Calculated distance to the site's neighbours and change in volume per atom of point defects in crystals that contain molybdenum

For 17 point defects in crystals that contain molybdenum, unnamed-code calculations at the r2SCAN level give the distance to the site's neighbours and change in volume per atom shown below.

```
crystal     crystal structure                      defect  mean distance to neighbours (Å)  change in volume (%)
TiNb2MoSi8               C222                    12.5% Bi                             3.01                   9.2
WMoC                 P2_12_12                     12.5% P                             2.31                   3.6
Ta2WMoC4                 Amm2   N-doped, cell of 24 atoms                             2.23                  -0.5
Ir3Mo                P6_3/mmc  Cu-doped, cell of 24 atoms                             2.72                  -0.5
NbMoN2                   Pmm2                     12.5% C                             2.20                   0.4
TaMo3N4                  C2/m                     8.33% W                             2.19                   0.0
Mo3Se4                    R-3                    3.12% Te                             2.74                   0.4
TaMoCN                   P3m1  Bi-doped, cell of 32 atoms                             2.43                   2.4
KMo3Se3                P6_3/m   P-doped, cell of 28 atoms                             2.53                  -0.3
PtIrMo6                  Pm-3  Ni-doped, cell of 32 atoms                             2.72                  -0.9
MoN                  P6_3/mmc  Sr-doped, cell of 32 atoms                             2.38                   3.0
W2MoSi6                  C2/m  As-doped, cell of 45 atoms                             2.65                   0.5
TiVMo2N4                P-3m1                       25% O                             2.21                   1.2
Mo3Te4                    R-3   V-doped, cell of 28 atoms                             2.74                  -1.1
Al10WMo                  P312  Si-doped, cell of 48 atoms                             2.76                  -0.4
V5Mo                    P-3m1   W-doped, cell of 36 atoms                             2.62                   0.6
ZrHf3Mo2N6                 R3  Nb-doped, cell of 48 atoms                             2.28                  -0.3
```

Distance to the site's neighbours and change in volume per atom are not clearly related in these data. The change in volume per atom is largest for TiNb2MoSi8 with 12.5% Bi, at 9.2 %, and smallest for V-doped Mo3Te4, at -1.1 %.